The table lists the defect formation energy, maximum shift of a host atom and outward shift of the neighbours of 8 point defects in crystals that contain oxygen, calculated with MACE-MPA-0 in MACE 0.3.16.

| crystal | crystal structure | defect | defect formation energy (eV) | max. shift of a host atom (Å) | mean outward shift of neighbours (Å) |
|---|---|---|---|---|---|
| SiGeSn2O8 | Pmmm | Ge-on-Sn antisite (site 1 of 2), cell of 24 atoms | 0.03 | 0.13 | -0.09 |
| MgZnSiO4 | Imma | Mg vacancy, cell of 27 atoms | 7.23 | 0.20 | 0.10 |
| Zr2HfTiO8 | I-42m | Zr vacancy, cell of 23 atoms | 13.93 | 1.51 | 0.50 |
| Si2GeO6 | C2 | O vacancy (site 3 of 3), cell of 35 atoms | 5.94 | 0.64 | -0.28 |
| Al2Ga2GeO8 | C2/m | Ga-on-Al antisite, cell of 26 atoms | 3.00 | 0.07 | 0.06 |
| TaHgO3 | cubic perovskite | O vacancy, cell of 39 atoms | 3.70 | 0.42 | 0.14 |
| Mg2SiGeO6 | R3 | Ge vacancy, cell of 39 atoms | 10.57 | 0.34 | 0.17 |
| SrRuO3 | Cmcm | O vacancy (5-fold site), cell of 29 atoms | 3.68 | 0.13 | -0.02 |

Defect formation energy and maximum shift of a host atom are positively correlated in this set: crystals whose defect formation energy is higher mostly have a larger maximum shift of a host atom. One exception concerns the Mg vacancy in MgZnSiO4 and the O vacancy in TaHgO3. The defect formation energy is higher for the Mg vacancy in MgZnSiO4 (7.23 eV) than for the O vacancy in TaHgO3 (3.70 eV), whereas the maximum shift of a host atom is smaller for the Mg vacancy in MgZnSiO4 (0.20 Å) than for the O vacancy in TaHgO3 (0.42 Å). The Zr vacancy in Zr2HfTiO8 and the Ge-on-Sn antisite in SiGeSn2O8 mark the two ends of the defect formation energy range, at 13.93 eV and 0.03 eV respectively. All defects considered are neutral. Their energies are given for exchange of atoms with the pure elements.